Listed below are 15 point defects in crystals that contain platinum, each with its density of states near the Fermi level and defect formation energy as calculated with PBEsol in Quantum ESPRESSO.

```
crystal	crystal structure	defect	DOS within 0.4 eV of the Fermi level (states/eV per atom)	defect formation energy (eV)
PdPtSi	Amm2	Pd vacancy (11-fold site), cell of 26 atoms	0.211	1.3
Pt2SiGe	P4mm	Pt-on-Ge antisite, cell of 32 atoms	0.219	0.8
PdPt3Si4	Pm	Pd vacancy, cell of 31 atoms	0.259	1.8
PdPtSiGe	Pmn2_1	Pd vacancy, cell of 31 atoms	0.278	1.5
Pt4SiGe	C2/m	Ge vacancy, cell of 23 atoms	0.332	2.4
Cu5Pt	Cmmm	Pt vacancy, cell of 35 atoms	0.345	1.8
In4AuPt	R-3m	Au-on-Pt antisite, cell of 24 atoms	0.349	0.7
Ni3PtSi4	R3	Si-on-Pt antisite, cell of 32 atoms	0.368	2.6
Pt2Si	P31m	Si vacancy (site 2 of 2), cell of 26 atoms	0.412	3.0
Al2Pt	antifluorite	Al vacancy, cell of 23 atoms	0.415	1.3
PdPtTe2Se2	P3m1	Te vacancy (next to 3 Pd), cell of 23 atoms	0.416	1.4
ZrPtSi2	Pmc2_1	Zr vacancy, cell of 31 atoms	0.448	2.4
PtMoO4	Cmmm	Mo-on-Pt antisite, cell of 24 atoms	0.495	-3.5
AlPt3	P4/mbm	Pt vacancy (site 2 of 3), cell of 31 atoms	0.562	2.0
FeNi6Pt	P4/mmm	Fe vacancy, cell of 31 atoms	1.235	2.1
```

The density of states near the Fermi level ranges from 0.211 states/eV per atom for the Pd vacancy in PdPtSi to 1.235 states/eV per atom for the Fe vacancy in FeNi6Pt. Judging from this table, the density of states near the Fermi level says little about the defect formation energy. The energies listed are for neutral defects, with atoms exchanged with the pure elements.